Calculations with UPET 0.3.1 at the PET-MAD-S 1.6 level supply the mean nearest-neighbour distance and density of the 8 crystals of space group P6_3/mmc assembled in the table. The mean atomic mass requires no calculation, since it is fixed by the formula of each crystal.

| crystal | mean nearest-neighbour distance (Å) | density (g/cm³) | mean atomic mass (u) |
|---|---|---|---|
| MgO | 2.0112 | 3.0 | 20.2 |
| LiCuF2 | 2.0630 | 4.8 | 27.1 |
| AlAgO2 | 1.9664 | 6.3 | 41.7 |
| NbC | 2.1266 | 6.6 | 52.5 |
| ScTaP2 | 2.5635 | 7.0 | 72.0 |
| AlSb | 2.7048 | 4.4 | 74.4 |
| In3Cu | 2.7918 | 7.5 | 102.0 |
| HgSe | 2.6122 | 7.8 | 139.8 |

The data suggest that the mean atomic mass is generally higher in crystals whose mean nearest-neighbour distance is larger. One departure from the trend concerns MgO and AlAgO2. Although the mean nearest-neighbour distance of MgO is larger, at 2.0112 Å compared with 1.9664 Å, its mean atomic mass is lower, 20.2 u against 41.7 u. The largest mean nearest-neighbour distance in the set belongs to In3Cu (2.7918 Å), and the smallest to AlAgO2 (1.9664 Å).